The table below lists the maximum zone-centre phonon frequency without LO shift and lattice parameter a of 16 crystals of space group Pmm2 that contain nitrogen, all calculated with PBEsol in the unnamed plane-wave code.

| crystal | max. phonon at Γ, no LO shift (cm⁻¹) | a (Å) |
|---|---|---|
| GaIn3Sb3N | 326.04 | 4.22 |
| GaInAsN | 442.86 | 3.54 |
| TiNbN2 | 581.37 | 2.77 |
| TaWMo2N4 | 593.58 | 2.87 |
| TaWN2 | 602.23 | 2.86 |
| NbMoN2 | 604.40 | 2.84 |
| TaMoN2 | 620.72 | 2.85 |
| Ta2NbRuN4 | 629.88 | 2.93 |
| NbVCN | 635.11 | 2.75 |
| TiTa2NbN4 | 637.33 | 2.91 |
| ZrNb3N4 | 659.99 | 3.00 |
| Ta2NbVN4 | 660.90 | 2.89 |
| AlAsPN | 690.94 | 3.31 |
| Al2GaInN4 | 701.77 | 3.21 |
| AlGaBiN | 728.65 | 3.23 |
| Al3InN4 | 732.34 | 3.19 |

No clear pattern links lattice parameter a and maximum zone-centre phonon frequency without LO shift among these crystals. Al3InN4 tops the list for maximum zone-centre phonon frequency without LO shift with 732.34 cm⁻¹, while GaIn3Sb3N comes last with 326.04 cm⁻¹.